Crystals of three elements compared by density, formation energy and volume per atom

We take 11 crystals of three elements and compare their density, formation energy and volume per atom, calculated with PBEsol using SIESTA 5.4.2. The mean atomic mass column comes from the formula alone, not from the calculations.

```
crystal    structure  density (g/cm³)  formation energy (eV/atom)  volume per atom (Å³)  mean atomic mass (u)
MgZn2O3           Cm              4.7                       -1.91                11.914                 33.84
RbAgF3        I4/mcm              5.0                       -1.96                16.536                 50.07
Ti4C3N         Pm-3m              5.1                       -1.31                 9.778                 30.19
Ge4SnSe5          Cm              5.6                       -0.31                23.710                 80.41
SiGe2Pb           Cm              5.9                        0.23                26.569                 95.14
GeSb2Te4       I-4m2              6.3                        0.01                31.005                118.08
Zr5CN4          R-3m              7.2                       -1.97                12.066                 52.42
Ga4CdAu       Pmn2_1              8.5                       -0.04                19.243                 98.05
LuYTl6        P4/mmm             12.1                       -0.24                25.480                186.27
Cu7Ag2Pt3      P-4m2             13.0                       -0.04                13.236                103.82
AgAu2Sb         Amm2             13.7                        0.04                18.914                155.89
```

Crystals with a larger volume per atom tend to have a higher mean atomic mass as well, though not in every case. Compare SiGe2Pb and AgAu2Sb. The volume per atom of SiGe2Pb is larger (26.569 Å³ against 18.914 Å³), but its mean atomic mass is lower (95.14 u against 155.89 u).

Averaged over the 3 crystals that contain germanium, the volume per atom is 27.095 Å³, against 15.896 Å³ for the rest. The volume per atom spans from Ti4C3N, at 9.778 Å³, to GeSb2Te4, at 31.005 Å³.